The table below lists the minimum direct gap and surface energy of 8 films with (11-20) faces, calculated at the PBEsol level with the unnamed plane-wave code.

```
crystal             crystal structure   film  minimum direct gap (eV)  surface energy (J/m²)
InBP2(11-20)                      R3m  9.1 Å                      0.5                  0.183
Si2GeC(11-20)                     R3m  3.4 Å                      0.7                  0.531
Al2TeC(11-20)                     R3m  7.2 Å                      0.9                  0.588
In5As3N2(11-20)                   R3m  4.0 Å                      1.4                  0.329
Zn2Cd3Te3S2(11-20)                R3m  4.3 Å                      2.2                  0.192
AlBiO3(11-20)                     R3c  8.0 Å                      2.3                  1.298
LaY3O6(11-20)                    P3m1  5.6 Å                      2.7                  1.382
NaAlO2(11-20)                    R-3m  7.2 Å                      2.9                  1.582
```

The minimum direct gap and the surface energy tend to increase together, so that crystals whose minimum direct gap is larger mostly show a higher surface energy. This trend does not hold for every pair, however. Of Zn2Cd3Te3S2(11-20) and Si2GeC(11-20), Zn2Cd3Te3S2(11-20) has the larger minimum direct gap (2.2 eV against 0.7 eV), yet its surface energy (0.192 J/m²) is lower than that of Si2GeC(11-20) (0.531 J/m²). The surface energy is highest for NaAlO2(11-20) (1.582 J/m²) and lowest for InBP2(11-20) (0.183 J/m²).